## Ionisation energy, electron affinity and band gap of films with (11-20) faces

Calculated with vdW-DF-C09 in SIESTA 5.4.2, the ionisation energy, electron affinity and band gap of 13 films with (11-20) faces are listed here. Structures come from an earlier relaxation with PBEsol.

\begin{tabular}{lrrrrr}
\hline
crystal & crystal structure & film & ionisation energy (eV) & electron affinity (eV) & band gap (eV) \\
\hline
LiTaO3(11-20) & R3c & 7.7 Å & 7.0 & 4.0 & 3.043 \\
ScAlO3(11-20) & R3c & 7.6 Å & 6.6 & 2.9 & 3.709 \\
MgZn3O4(11-20) & P3m1 & 6.5 Å & 6.0 & 4.0 & 1.956 \\
CdSnP2(11-20) & R3m & 4.2 Å & 5.4 & 4.1 & 1.350 \\
GaAs(11-20) & wurtzite & 4.0 Å & 5.4 & 3.6 & 1.795 \\
Al3Ga2AsP4(11-20) & R3m & 5.8 Å & 5.4 & 5.0 & 0.350 \\
GaInSbN(11-20) & R3m & 3.9 Å & 5.0 & 3.4 & 1.559 \\
Pb5Te2Se2S(11-20) & R3m & 8.8 Å & 4.8 & 3.8 & 1.032 \\
MgGeN2(11-20) & P3m1 & 9.6 Å & 4.7 & 3.9 & 0.796 \\
ZnSiBiAs(11-20) & R3m & 8.3 Å & 4.6 & 4.4 & 0.265 \\
ScAlN2(11-20) & P3m1 & 5.0 Å & 4.2 & 2.5 & 1.778 \\
Mg3ZnO4(11-20) & R-3m & 4.5 Å & 4.0 & 3.4 & 0.648 \\
NaSnN(11-20) & P6\_3mc & 8.3 Å & 3.2 & 2.6 & 0.648 \\
\hline
\end{tabular}

A larger band gap tends to go with a higher ionisation energy, though not without exceptions. An exception is ScAlN2(11-20). Its band gap, 1.778 eV, is larger than that of Al3Ga2AsP4(11-20), 0.350 eV, but its ionisation energy, 4.2 eV, is lower than the 5.4 eV of Al3Ga2AsP4(11-20). Band gap ranges from 0.265 eV for ZnSiBiAs(11-20) to 3.709 eV for ScAlO3(11-20).